This entry collects volume per atom, Poisson's ratio, density and transverse speed of sound of 15 crystals that contain titanium, each obtained with SevenNet-0 in SevenNet.

```
crystal        structure  volume per atom (Å³)  Poisson's ratio  density (g/cm³)  transverse speed of sound (km/s)
Ti2NiPtGe2         P-4m2                 16.61            0.410              8.2                               1.7
TiRu2MoSi2        Pmc2_1                 14.35            0.425              7.8                               2.0
HfTiNb2Si8            P2                 15.09            0.330              5.8                               3.1
TiNb3O8             Cmmm                 11.90            0.358              5.3                               3.6
TiC          zinc blende                 13.38            0.469              3.7                               1.7
Ti4Ru2CN           P-3m1                 12.86            0.388              6.8                               3.0
TiNbSi4           P2_1/m                 14.76            0.364              4.7                               3.0
TiMoN2              Pmm2                 10.00            0.356              7.1                               4.1
Ti4Ga2FeCo5         Amm2                 12.99            0.383              7.3                               2.4
K2TiF6             P-3m1                 15.61            0.349              2.8                               1.8
TiWSi2Ge2           F222                 14.76            0.349              8.1                               2.6
TiTaPb2O6          Fm-3m                 13.18            0.318              9.3                               2.8
TiNbC               P3m1                 13.70            0.325              6.2                               3.3
TiNb2C3            P-3m1                 11.04            0.298              6.8                               4.4
TiNbWN3             P3m1                 10.39            0.402              9.8                               2.5
```

The Poisson's ratio tends to run against the transverse speed of sound: a higher transverse speed of sound usually comes with a lower Poisson's ratio. Compare Ti4Ru2CN with K2TiF6: the transverse speed of sound is 3.0 km/s against 1.8 km/s, while the Poisson's ratio is 0.388 against 0.349, so the Poisson's ratio of Ti4Ru2CN is higher despite its higher transverse speed of sound. The Poisson's ratio of TiC, 0.469, is the highest Poisson's ratio listed, while that of TiNb2C3, 0.298, is the lowest Poisson's ratio.